### Results for crystals that contain cobalt: density, volume per atom and formation energy

Using VASP with PBE, we computed the density, volume per atom and formation energy of 12 crystals that contain cobalt. The table gives the values. The mean atomic mass was not a result of the calculations. It follows from the formula. PBE typically overestimates volumes slightly, so its densities are slightly low.

```json
[
  {"crystal": "CoPtIr2Si4", "structure": "Pm", "mean atomic mass (u)": 93.8, "density (g/cm³)": 11.065, "volume per atom (Å³)": 14.08, "formation energy (eV/atom)": -0.66},
  {"crystal": "Fe8Co7Pd", "structure": "P4/mmm", "mean atomic mass (u)": 60.4, "density (g/cm³)": 8.515, "volume per atom (Å³)": 11.77, "formation energy (eV/atom)": -0.05},
  {"crystal": "Zr6Ga2Co", "structure": "P-62m", "mean atomic mass (u)": 82.9, "density (g/cm³)": 6.913, "volume per atom (Å³)": 19.90, "formation energy (eV/atom)": -0.42},
  {"crystal": "Co4N", "structure": "P-43m", "mean atomic mass (u)": 49.9, "density (g/cm³)": 7.931, "volume per atom (Å³)": 10.46, "formation energy (eV/atom)": 0.27},
  {"crystal": "MnCoNi6", "structure": "C2/m", "mean atomic mass (u)": 58.3, "density (g/cm³)": 8.668, "volume per atom (Å³)": 11.16, "formation energy (eV/atom)": -0.04},
  {"crystal": "Co3Bi2P2", "structure": "C2/m", "mean atomic mass (u)": 93.8, "density (g/cm³)": 8.823, "volume per atom (Å³)": 17.66, "formation energy (eV/atom)": -0.06},
  {"crystal": "TiTaAlCo", "structure": "Pmmm", "mean atomic mass (u)": 78.7, "density (g/cm³)": 8.794, "volume per atom (Å³)": 14.86, "formation energy (eV/atom)": -0.23},
  {"crystal": "CoAg3", "structure": "R-3m", "mean atomic mass (u)": 95.6, "density (g/cm³)": 9.807, "volume per atom (Å³)": 16.19, "formation energy (eV/atom)": 0.25},
  {"crystal": "SrCo2O3", "structure": "Cmmm", "mean atomic mass (u)": 42.2, "density (g/cm³)": 5.226, "volume per atom (Å³)": 13.42, "formation energy (eV/atom)": -1.42},
  {"crystal": "MnFeCo6", "structure": "P4/mmm", "mean atomic mass (u)": 58.0, "density (g/cm³)": 8.739, "volume per atom (Å³)": 11.11, "formation energy (eV/atom)": 0.05},
  {"crystal": "CoNiCu2", "structure": "Cmmm", "mean atomic mass (u)": 61.2, "density (g/cm³)": 8.879, "volume per atom (Å³)": 11.44, "formation energy (eV/atom)": 0.13},
  {"crystal": "Al3Co3CuPt", "structure": "P4mm", "mean atomic mass (u)": 64.5, "density (g/cm³)": 8.775, "volume per atom (Å³)": 12.21, "formation energy (eV/atom)": -0.49}
]
```

On the whole, the volume per atom tended to be larger where the mean atomic mass was higher. An exception to this was found in MnCoNi6 compared with SrCo2O3: 58.3 u against 42.2 u for the mean atomic mass, which is higher for MnCoNi6, but 11.16 Å³ against 13.42 Å³ for the volume per atom, which is smaller for MnCoNi6. We saw the same kind of deviation for CoAg3 and Zr6Ga2Co. Here CoAg3 showed the higher mean atomic mass (95.6 u, compared with 82.9 u for Zr6Ga2Co), but the volume per atom computed for CoAg3, 16.19 Å³, was smaller than the 19.90 Å³ computed for Zr6Ga2Co.